Using LAMMPS 22 Jul 2025 with EAM, we obtained the elastic constant C13 and lattice parameter c of 9 crystals of the WC type, listed below.

| crystal | C13 (GPa) | c (Å) |
|---|---|---|
| AuPt | 127.2 | 4.7023 |
| NiAg | 89.1 | 4.4330 |
| CoPt | 187.8 | 4.1273 |
| TaCu | 53.8 | 4.3574 |
| CoAg | 95.9 | 4.4327 |
| CuAg | 80.2 | 4.4275 |
| FePd | 102.3 | 4.3360 |
| CoCu | 71.9 | 4.1774 |
| NiPd | 98.5 | 4.3273 |

No clear trend links the elastic constant C13 to the lattice parameter c within this table. The 3 crystals that contain copper have a mean elastic constant C13 of 68.6 GPa, compared with 116.8 GPa for the rest.